For 10 crystals that contain calcium, the table gives the formation energy and band gap as calculated with SCAN+rVV10 in VASP 6.6.1.

| crystal | formation energy (eV/atom) | band gap (eV) |
|---|---|---|
| SrCaSn2O6 (P4/mmm) | -2.47 | 2.4 |
| Ca2MgPN (P4/mmm) | -1.14 | 0.0 |
| BaCaSn2O6 (P4/mmm) | -2.48 | 2.1 |
| Ca2MgAsN (P4/mmm) | -1.18 | 0.0 |
| CaSn2PbO6 (P4/mmm) | -1.99 | 2.4 |
| CaHfN2 (I4_1/amd) | -1.80 | 0.4 |
| Ca2MgSbN (P4/mmm) | -1.11 | 0.0 |
| Ba4CaO5 (I4/m) | -2.92 | 2.5 |
| SrCaTiPtO6 (I-4) | -2.72 | 1.4 |
| Ca2TiPtO6 (I4/m) | -2.71 | 1.4 |

At -1.11 eV/atom, the formation energy of Ca2MgSbN is the highest in the table. At -2.92 eV/atom, that of Ba4CaO5 is the lowest. Band gap and formation energy mostly run opposite: a larger band gap usually comes with a lower formation energy. Not all crystals follow this. SrCaSn2O6 has a larger band gap than SrCaTiPtO6 (2.4 eV against 1.4 eV) but a higher formation energy (-2.47 eV/atom against -2.72 eV/atom). Of the crystals, 3 contain magnesium. Their mean formation energy is -1.14 eV/atom, against -2.44 eV/atom for the others. Down the group, the formation energy goes up at some steps and down at others: Ca2MgPN -1.14 eV/atom, Ca2MgAsN -1.18 eV/atom, Ca2MgSbN -1.11 eV/atom. These calculations say nothing about whether each crystal can be made, and some of them have only been proposed on paper.